Below are 9 crystals of space group R32. The columns give their minimum optical phonon frequency, formation energy, maximum zone-centre phonon frequency without LO shift and volume per atom. These values come from SevenNet-l3i5 calculations in SevenNet 0.13.0.

| crystal | min. optical phonon at Γ (cm⁻¹) | formation energy (eV/atom) | max. phonon at Γ, no LO shift (cm⁻¹) | volume per atom (Å³) |
|---|---|---|---|---|
| KLiTa2O6 | -151.6 | -2.622 | 900 | 12.4 |
| BaHfAl2O6 | -242.8 | -2.848 | 723 | 11.1 |
| ScGaO3 | 155.5 | -2.633 | 630 | 11.0 |
| KLiBi2O6 | -176.0 | -1.077 | 641 | 14.2 |
| YScAl2O6 | -187.2 | -3.212 | 734 | 10.1 |
| ScAlO3 | 196.8 | -3.187 | 670 | 10.3 |
| BaLaSn2O6 | -118.5 | -2.235 | 441 | 15.0 |
| Mg3S2 | -64.1 | -0.683 | 250 | 21.8 |
| Ta2VN3 | 133.1 | -1.073 | 472 | 10.4 |

Crystals with a higher formation energy mostly have a larger volume per atom as well. This is a tendency, not a strict rule. Compare Ta2VN3 with KLiTa2O6. The formation energy is higher for Ta2VN3, at -1.073 eV/atom against -2.622 eV/atom. The volume per atom of Ta2VN3, 10.4 Å³, is nevertheless smaller than that of KLiTa2O6, 12.4 Å³. Read each negative frequency in the table as an imaginary one. Imaginary frequencies indicate that this arrangement of atoms is not stable.